### Films with (110) faces and their band gap, surface energy and work function

The table holds 18 films with (110) faces. It lists their band gap, surface energy and work function. VASP was used to compute these with r2SCAN.

| crystal | crystal structure | film | band gap (eV) | surface energy (J/m²) | work function (eV) |
|---|---|---|---|---|---|
| ScH2(110) | fluorite | 8.4 Å | 0.0 | 1.4 | 2.08 |
| Ti2N(110) | rutile | 13.9 Å | 0.0 | 2.6 | 3.60 |
| GaFe(110) | CsCl type | 6.1 Å | 0.0 | 0.9 | 4.44 |
| ScInPdPt(110) | F-43m | 6.9 Å | 0.0 | 1.2 | 4.20 |
| RhSb3(110) | Im-3 | 3.3 Å | 0.0 | 0.9 | 4.62 |
| ZrHfSi2(110) | P4/mmm | 8.0 Å | 0.0 | 1.1 | 4.59 |
| ThGa4Co(110) | Cmcm | 4.0 Å | 0.0 | 1.3 | 3.88 |
| VO2(110) | rutile | 9.6 Å | 0.0 | 0.6 | 5.72 |
| Al2NiRh(110) | P4/mmm | 4.1 Å | 0.0 | 1.9 | 4.86 |
| Th3LaZn2(110) | Fmm2 | 4.8 Å | 0.0 | 1.0 | 3.10 |
| ThS(110) | rock salt | 6.0 Å | 0.0 | 1.3 | 3.04 |
| ZrPtSn(110) | half-Heusler | 6.8 Å | 0.0 | 1.9 | 4.21 |
| PtSi(110) | Pnma | 4.5 Å | 0.0 | 1.5 | 5.07 |
| TiAlCoRu(110) | F-43m | 6.3 Å | 0.0 | 2.7 | 4.51 |
| HfRu(110) | CsCl type | 13.6 Å | 0.0 | 2.6 | 4.35 |
| TiRu2Sn(110) | Heusler | 4.4 Å | 0.0 | 2.1 | 4.44 |
| In2Ir(110) | antifluorite | 11.2 Å | 0.0 | 1.1 | 4.39 |
| ZrAg5(110) | P4/mmm | 6.2 Å | 0.0 | 1.2 | 4.09 |

The surface energy and the work function seem unrelated in this set. TiAlCoRu(110) has the highest surface energy in the table, at 2.7 J/m². VO2(110) has the lowest, at 0.6 J/m². Consider the 3 crystals that contain ruthenium. On average their surface energy is 2.5 J/m². The other crystals average 1.3 J/m².